Results for films with (11-20) faces: surface energy, mean nearest-neighbour distance, ionisation energy and band gap

This table collects calculated surface energy, mean nearest-neighbour distance, ionisation energy and band gap for 15 films with (11-20) faces, obtained with PBEsol in GPAW.

| crystal | crystal structure | film | surface energy (J/m²) | mean nearest-neighbour distance (Å) | ionisation energy (eV) | band gap (eV) |
|---|---|---|---|---|---|---|
| BN(11-20) | wurtzite | 3.8 Å | 2.841 | 1.4578 | 6.3 | 2.1 |
| MgGeN2(11-20) | R-3m | 5.9 Å | 2.018 | 1.9460 | 4.6 | 0.8 |
| VGaC2(11-20) | P6_3mc | 8.3 Å | 2.003 | 1.8931 | 4.5 | 0.4 |
| ScN(11-20) | P6_3/mmc | 5.5 Å | 1.563 | 2.0547 | 3.2 | 1.0 |
| ZnSnN2(11-20) | P3m1 | 5.1 Å | 1.379 | 1.9674 | 5.4 | 0.3 |
| Al2AsP(11-20) | R3m | 17.7 Å | 0.888 | 2.3808 | 5.5 | 0.9 |
| GaP(11-20) | wurtzite | 7.8 Å | 0.761 | 2.3401 | 5.6 | 1.7 |
| GaAlAs2(11-20) | R3m | 12.0 Å | 0.760 | 2.4481 | 5.2 | 0.9 |
| CaBe2As2(11-20) | P-3m1 | 3.9 Å | 0.697 | 2.3476 | 4.5 | 1.9 |
| MgS2(11-20) | R-3m | 9.8 Å | 0.654 | 2.2349 | 5.0 | 1.0 |
| GaAs(11-20) | wurtzite | 12.0 Å | 0.602 | 2.4428 | 5.1 | 1.1 |
| LuF3(11-20) | P-3m1 | 7.7 Å | 0.455 | 2.1353 | 8.2 | 6.2 |
| BaPbS2(11-20) | R-3m | 8.7 Å | 0.448 | 2.7859 | 4.0 | 1.9 |
| Al3AsPN(11-20) | P3m1 | 3.7 Å | 0.363 | 2.0978 | 5.6 | 1.7 |
| LiInTe2(11-20) | P3m1 | 9.0 Å | 0.227 | 2.7002 | 5.5 | 1.1 |

The largest mean nearest-neighbour distance in the table belongs to BaPbS2(11-20) (2.7859 Å), the smallest to BN(11-20) (1.4578 Å). As a tendency, mean nearest-neighbour distance and surface energy move in opposite directions across these crystals. Compare GaAlAs2(11-20) and Al3AsPN(11-20): the mean nearest-neighbour distance is 2.4481 Å for GaAlAs2(11-20) and 2.0978 Å for Al3AsPN(11-20), yet the surface energy of GaAlAs2(11-20), 0.760 J/m², is higher than that of Al3AsPN(11-20), 0.363 J/m².